**Maximum gap near the Fermi level and substitution energy of point defects in crystals that contain indium**

VASP 6.6.1 was used to calculate maximum gap near the Fermi level and substitution energy at the r2SCAN level for 9 point defects in crystals that contain indium, and the table reports the values obtained.

| crystal | crystal structure | defect | max. gap near the Fermi level (eV) | substitution energy (eV) |
|---|---|---|---|---|
| Al3InSb3As | R3m | Zn-doped, cell of 32 atoms | 0.22 | 0.21 |
| ScIn3O6 | R3 | Ca-doped, cell of 40 atoms | 2.62 | 4.44 |
| In4CuAg3Te8 | P-4 | Tl-doped, cell of 32 atoms | 0.27 | 0.83 |
| InAg2BiS4 | Pmn2_1 | Hg-doped, cell of 32 atoms | 1.37 | 2.22 |
| ScAlInN3 | P3m1 | Zn-doped, cell of 36 atoms | 1.39 | 1.18 |
| ScAl2In3N6 | P31m | Sn-doped, cell of 36 atoms | 1.63 | 1.19 |
| Al2Ga3InN6 | P3m1 | Hg-doped, cell of 48 atoms | 1.31 | 5.23 |
| InBiO3 | R3c | Tl-doped, cell of 40 atoms | 2.94 | 2.74 |
| InCuTe2 | I-42d | Cd-doped, cell of 32 atoms | 0.33 | 0.30 |

On the whole, maximum gap near the Fermi level follows substitution energy. Entries with a higher substitution energy mostly show a larger maximum gap near the Fermi level. Hg-doped Al2Ga3InN6 and Sn-doped ScAl2In3N6 deviate from this tendency. Hg-doped Al2Ga3InN6 has the higher substitution energy of the two (5.23 eV against 1.19 eV), yet its maximum gap near the Fermi level is smaller than that of Sn-doped ScAl2In3N6 (1.31 eV against 1.63 eV). The largest value of maximum gap near the Fermi level is found for Tl-doped InBiO3, the smallest for Zn-doped Al3InSb3As. The two values are 2.94 eV and 0.22 eV. All defects are treated as neutral, with energies given for exchange of atoms with the pure elements.